### Minimum direct gaps for a set of crystals that contain molybdenum

Using VASP with HSE06, we calculated the minimum direct gaps of 14 crystals that contain molybdenum. The results are tabulated here. The structures used here come from relaxations with r2SCAN+rVV10. Unlike the other columns, the mean atomic mass comes from the formula alone.

| crystal | minimum direct gap (eV) | mean atomic mass (u) |
|---|---|---|
| MoCl6 (Im-3m) | 2.430 | 44 |
| WMo3Se8 (Imm2) | 1.753 | 92 |
| Mo2Te3S (Imm2) | 0.983 | 101 |
| MoTe2 (R3m) | 1.547 | 117 |
| MoF6 (Im-3m) | 6.083 | 30 |
| Mo2Te2SeS (P3m1) | 0.466 | 93 |
| MoSn2Se3S3 (Cm) | 0.400 | 74 |
| WMoTeS3 (P2_1/m) | 1.667 | 84 |
| MoTe2 (P6_3mc) | 1.503 | 117 |
| MoTe2 (P-6m2) | 1.495 | 117 |
| MoBr6 (Im-3m) | 1.662 | 82 |
| MoS2 (P6_3/mmc) | 2.098 | 53 |
| Mo4TeS7 (R3m) | 2.029 | 61 |
| MoO3 (P2_1/m) | 4.178 | 36 |

The largest minimum direct gap in the table belongs to MoF6 (6.083 eV), the smallest to MoSn2Se3S3 (0.400 eV). Where the mean atomic mass is higher, the minimum direct gap is usually smaller. This does not hold for MoTe2 (R3m) and MoSn2Se3S3: MoTe2 (R3m) has the higher mean atomic mass (117 u against 74 u), but its minimum direct gap is larger (1.547 eV against 0.400 eV). Crystals that contain selenium (3 in total) have a mean minimum direct gap of 0.873 eV, against 2.334 eV for the others.